Computed lattice parameter a and density of states near the Fermi level across crystals with the hcp structure

For 10 crystals with the hcp structure, the lattice parameter a and density of states near the Fermi level were calculated with MS2, using VASP, and the results are collected in the table.

```
crystal  a (Å)  DOS within 0.2 eV of the Fermi level (states/eV per atom)
Cd       2.950                                                        0.2
Li       3.028                                                        0.5
Co       2.453                                                        0.8
Zr       3.228                                                        0.9
Ir       2.713                                                        1.1
Mo       2.738                                                        1.2
Pt       2.713                                                        1.6
Rh       2.695                                                        1.6
La       3.738                                                        1.8
Pd       2.712                                                        2.0
```

In these data the lattice parameter a does not follow the density of states near the Fermi level in any evident way. In the lattice parameter a column, the top value is found for La and the bottom value for Co, 3.738 Å and 2.453 Å respectively.